### Table of density of states near the Fermi level, outward shift of the neighbours and defect formation energy for point defects in crystals that contain tantalum

Below are calculated density of states near the Fermi level, outward shift of the neighbours and defect formation energy for 11 point defects in crystals that contain tantalum. The values come from PBE calculations run in VASP.

```
crystal     crystal structure                                                       defect  DOS within 0.4 eV of the Fermi level (states/eV per atom)  mean outward shift of neighbours (Å)  defect formation energy (eV)
ScTaRu2Si2             Pmn2_1            Ta-on-Ru antisite (site 1 of 2), cell of 24 atoms                                                       0.59                                 0.146                          1.61
Ta2Al5Ag               P4/mmm  Ta-on-Al antisite (next to 8 Al and 4 Ta), cell of 32 atoms                                                       0.51                                 0.020                          0.24
TaNbN                    P31m                          Nb-on-Ta antisite, cell of 27 atoms                                                       0.40                                 0.008                         -0.06
TaNbCo6                P4/mmm                          Nb-on-Ta antisite, cell of 32 atoms                                                       1.09                                -0.002                          0.24
Ti3TaN4                 P-3m1            Ta-on-Ti antisite (site 2 of 2), cell of 32 atoms                                                       0.64                                 0.024                          1.41
Ta4Zn5                 I4/mmm                  Zn vacancy (14-fold site), cell of 26 atoms                                                       0.55                                -0.035                          1.75
Ti2TaNbRu4             P4/mmm                          Ru-on-Ta antisite, cell of 32 atoms                                                       0.79                                 0.106                          0.94
TaVRe2O8                 Cmmm                                 Re vacancy, cell of 23 atoms                                                       0.39                                 0.154                          1.25
TaNbAl6                P4/mmm                          Nb-on-Ta antisite, cell of 32 atoms                                                       0.17                                 0.001                         -0.44
ZrTaC2                   R-3m                                  C vacancy, cell of 27 atoms                                                       0.27                                 0.088                          0.74
Ta5Si3               P6_3/mcm            Si-on-Ta antisite (8-fold site), cell of 32 atoms                                                       0.63                                -0.026                          2.89
```

In the table, the Zn vacancy in Ta4Zn5 has the smallest outward shift of the neighbours, -0.035 Å, and the Re vacancy in TaVRe2O8 the largest, 0.154 Å. Sorting by density of states near the Fermi level leaves the outward shift of the neighbours without a recognizable pattern.